**Crystals that contain oxygen: band gaps**

This table gives the band gaps of 9 crystals that contain oxygen as calculated with PBEsol in SIESTA 5.4.2. All calculations start from structures that were relaxed earlier with r2SCAN. Unlike the other columns, the mean atomic mass needs no calculation. It is fixed by the chemical formula.

| crystal | structure | band gap (eV) | mean atomic mass (u) |
|---|---|---|---|
| Ba2ZrHfO6 | Fm-3m | 3.2 | 64.0 |
| La3NbO7 | Cmcm | 2.9 | 56.5 |
| Ga2O3 | Ia-3 | 2.5 | 37.5 |
| Nb2O5 | Pmmn | 2.1 | 38.0 |
| CsNaNb2O6 | P4/mmm | 1.3 | 43.8 |
| SrAl2SnO6 | R32 | 0.7 | 35.6 |
| Sr3Sc2ZrO9 | P-3m1 | 0.0 | 39.2 |
| InAgSnO4 | Pmc2_1 | 0.0 | 57.9 |
| HfTiO | P2/c | 0.0 | 80.8 |

In these data the band gap does not follow the mean atomic mass in any evident way.